The table lists the maximum atomic spin moment and density of states near the Fermi level of 11 crystals of space group Cmmm, calculated with revPBE in GPAW. These calculations start from structures that had already been relaxed with PBEsol. The mean atomic mass is not a calculated result but follows directly from the formula.

\begin{tabular}{lrrr}
\hline
crystal & max. spin moment of an atom (μB) & DOS within 0.2 eV of the Fermi level (states/eV per atom) & mean atomic mass (u) \\
\hline
MnCrO4 & 2.44 & 0.3 & 28.49 \\
NbVO4 & 1.49 & 0.5 & 34.64 \\
NbRuO4 & 0.29 & 0.7 & 43.00 \\
TiTaO4 & 0.40 & 0.5 & 48.80 \\
NbFeSe2O2 & 2.99 & 0.6 & 56.45 \\
Fe3Co2Ni & 2.70 & 0.9 & 57.35 \\
Fe2Co3Pt & 2.76 & 0.8 & 80.59 \\
Co3Cu2Pt & 1.67 & 1.2 & 83.16 \\
AgRu & 0.69 & 1.2 & 104.47 \\
Co2NiPt3 & 1.89 & 1.1 & 126.97 \\
IrRu & 0.66 & 1.5 & 146.64 \\
\hline
\end{tabular}

In terms of density of states near the Fermi level, IrRu comes top with 1.5 states/eV per atom and MnCrO4 bottom with 0.3 states/eV per atom. There is a broad tendency for the mean atomic mass and the density of states near the Fermi level to rise together, with some exceptions. Compare Co2NiPt3 and Co3Cu2Pt: the mean atomic mass is higher for Co2NiPt3 (126.97 u as opposed to 83.16 u), yet the density of states near the Fermi level of Co2NiPt3 is lower, at 1.1 states/eV per atom against 1.2 states/eV per atom. Crystals that contain oxygen, of which there are 5, have a mean density of states near the Fermi level of 0.5 states/eV per atom. The rest average 1.1 states/eV per atom.